### Calculated minimum direct gaps of crystals of four elements

For 13 crystals of four elements, the minimum direct gaps were calculated with rSCAN, using VASP 6.6.1, and are listed below. The structures used here come from a prior relaxation with PBEsol. The mean atomic mass is taken from the formula, not calculated.

| crystal | structure | minimum direct gap (eV) | mean atomic mass (u) |
|---|---|---|---|
| Zr2HfGeO8 | P2/m | 2.31 | 46.80 |
| CsRbTeI6 | F-43m | 1.78 | 123.04 |
| Ba2TaBiO6 | C2/m | 2.84 | 76.06 |
| CaPbSb4O12 | P-31m | 3.34 | 51.46 |
| CsRbZrCl6 | F-43m | 4.07 | 58.03 |
| HfTiPb2O6 | P4mm | 3.24 | 73.68 |
| YSc3GaN5 | Cm | 1.59 | 36.35 |
| MgTiPtO4 | Imma | 0.20 | 47.32 |
| Cs2Pb2Br3F3 | Pmm2 | 3.28 | 97.69 |
| Sn2PbTe2Se | P3m1 | 0.27 | 129.80 |
| Cs2GeI3Cl3 | R3m | 0.52 | 91.72 |
| YScAlN3 | P2/c | 0.78 | 33.81 |
| MgZn4CdTe6 | C2 | 1.84 | 96.99 |

In this set, the mean atomic mass does not follow the minimum direct gap in any clear way. CaPbSb4O12 and Cs2Pb2Br3F3 have nearly the same minimum direct gap (3.34 eV and 3.28 eV) but clearly different mean atomic masses (51.46 u and 97.69 u). Of all entries, CsRbZrCl6 has the largest minimum direct gap (4.07 eV) and MgTiPtO4 the smallest minimum direct gap (0.20 eV).